## Crystals of space group I-42d: band gaps

Table of band gaps for 15 crystals of space group I-42d. The calculations were done in VASP with r2SCAN+rVV10. The structures used here were relaxed with r2SCAN first. For the mean atomic mass, the formula is all we need, so it isn't a result of the calculations.

```
crystal	band gap (eV)	mean atomic mass (u)
SiO2	6.423	20.0
Al2CO	2.268	20.5
Si2BP	0.530	24.5
CuPN2	2.142	30.6
BSi2As	0.235	35.5
NaInO2	1.867	42.5
BSi2Sb	0.000	47.2
NaInS2	2.486	50.5
CuSbN2	0.000	53.3
InAgS2	0.768	71.7
SiSn3	0.000	96.1
GeSn3	0.000	107.2
InSn3	0.000	117.7
Sn3Sb	0.000	119.5
Sn3Bi	0.000	141.3
```

The 3 crystals that contain oxygen have a mean band gap of 3.519 eV. For the others the mean is 0.513 eV. Mean atomic mass and band gap tend to move in opposite directions here: where the mean atomic mass is higher, the band gap is mostly smaller. Compare NaInS2 with Si2BP: mean atomic mass is 50.5 u and 24.5 u, band gap is 2.486 eV and 0.530 eV. So NaInS2 has the higher mean atomic mass but the larger band gap.